All values of outward shift of the neighbours, maximum shift of a host atom and defect formation energy in this table come from LDA calculations performed with SIESTA 5.4.2 on 7 molybdenum vacancies.

| crystal | crystal structure | defect | mean outward shift of neighbours (Å) | max. shift of a host atom (Å) | defect formation energy (eV) |
|---|---|---|---|---|---|
| MoSeS | P-6m2 | Mo vacancy (next to 6 Se), cell of 23 atoms | −0.09 | 0.09 | 5.0 |
| MoTe2 | P6_3/mmc | Mo vacancy, cell of 23 atoms | −0.08 | 0.08 | 3.0 |
| WMoSe4 | P-6m2 | Mo vacancy, cell of 23 atoms | −0.07 | 0.07 | 5.2 |
| MoSe2 | P6_3/mmc | Mo vacancy, cell of 23 atoms | −0.07 | 0.07 | 5.1 |
| Mo4TeSeS6 | Cm | Mo vacancy (site 4 of 4), cell of 23 atoms | −0.05 | 0.57 | 4.9 |
| WMoSe2S2 | P-6m2 | Mo vacancy, cell of 23 atoms | 0.02 | 0.04 | 7.0 |
| WMoO4 | P-6m2 | Mo vacancy, cell of 23 atoms | 0.09 | 0.13 | 7.0 |

Crystals with a higher defect formation energy tend to have a larger outward shift of the neighbours as well. This does not hold for the Mo vacancy in WMoSe4 compared with the Mo vacancy in Mo4TeSeS6. With a higher defect formation energy, 5.2 eV versus 4.9 eV, the Mo vacancy in WMoSe4 nonetheless has a smaller outward shift of the neighbours, −0.07 Å versus −0.05 Å. In these calculations the defects carry no charge, and the energies are referenced to the pure elements, with which atoms are exchanged.